Consider the following 14 crystals that contain magnesium. Their band gap and volume per atom were calculated using the unnamed plane-wave code at the PBE level, and the results are given in the table. Unlike the other columns, the mean atomic mass needs no calculation beyond the formula itself.

```
crystal        structure  band gap (eV)  mean atomic mass (u)  volume per atom (Å³)
Mg3Al2N4            C2/c            2.7                    20                11.088
Mg3ZnO4            Pm-3m            2.1                    25                 9.768
MgAl                Pmma            0.0                    26                19.281
MgS             wurtzite            3.4                    28                23.103
MgZn5Al3GaO12         Cm            1.7                    32                11.017
MgZn2O3               Cm            1.4                    34                12.279
MgCu2SiS4          P-3m1            0.0                    38                19.398
MgCu6O4           P6_3mc            0.0                    43                11.603
Mg2HgGeO4            R3m            0.0                    48                14.302
MgZrSeC             P3m1            1.0                    52                22.317
Mg4Hg3O7            R-3m            0.0                    58                11.800
Mg6BiSbAs2          Aem2            0.0                    63                27.316
La2MgZn           P4/mmm            0.0                    92                28.762
MgSn3           P6_3/mmc            0.0                    95                26.182
```

The volume per atom and the mean atomic mass broadly rise together: the crystals with a larger volume per atom are, for the most part, those with a higher mean atomic mass. Compare MgS with Mg4Hg3O7. The volume per atom of MgS is larger (23.103 Å³ against 11.800 Å³), while its mean atomic mass is lower (28 u against 58 u).

No crystal in the table exceeds the volume per atom of La2MgZn, which is 28.762 Å³, and none falls below that of Mg3ZnO4, which is 9.768 Å³. Of the crystals listed, 6 contain oxygen. Their mean volume per atom is 11.795 Å³, against 22.181 Å³ for the others.